The table lists volume per atom and density for 10 crystals that contain oxygen, calculated with PET-MAD-S 1.6 in UPET. Unlike the other columns, mean atomic mass is fixed by the formula.

```
crystal             mean atomic mass (u)  volume per atom (Å³)  density (g/cm³)
TaGaO4 (I4_1/amd)                   52.4                  11.0            7.882
LiLa2TaO6 (P2_1/c)                  56.2                  12.8            7.296
Li2PbO3 (C2/c)                      44.8                  10.7            6.953
Zr2HfTiO8 (Pmm2)                    44.7                  10.9            6.801
Ga2O3 (Ia-3)                        37.5                   9.9            6.258
HfMoO5 (Cm)                         50.6                  14.4            5.854
Ca2MgWO6 (Fm-3m)                    38.4                  11.8            5.416
CsAlO2 (Fd-3m)                      48.0                  16.7            4.758
GeO2 (I-4m2)                        34.9                  17.0            3.408
ZrMoO5 (I4mm)                       38.2                  19.3            3.281
```

Of all entries, ZrMoO5 shows the largest volume per atom (19.3 Å³) and Ga2O3 the smallest (9.9 Å³). The table shows volume per atom falling as density rises. Crystals with a higher density mostly have a smaller volume per atom. Compare TaGaO4 and Ga2O3: density is 7.882 g/cm³ and 6.258 g/cm³, volume per atom is 11.0 Å³ and 9.9 Å³. So TaGaO4 has the higher density but the larger volume per atom. Why TaGaO4 is denser than Ga2O3 even with its larger volume per atom: its atoms weigh 52.4 u on average, those of Ga2O3 only 37.5 u. As density is mean atomic mass over volume per atom, that accounts for it. A further case runs against the trend. Zr2HfTiO8 has a density of 6.801 g/cm³ and a volume per atom of 10.9 Å³, while LiLa2TaO6 has 7.296 g/cm³ and 12.8 Å³, so LiLa2TaO6 has the higher density of the two, yet its volume per atom is larger. Despite more volume per atom, LiLa2TaO6 is denser than Zr2HfTiO8. Its atoms are heavier on average, 56.2 u against 44.7 u. With density equal to mean atomic mass over volume per atom, that explains the difference.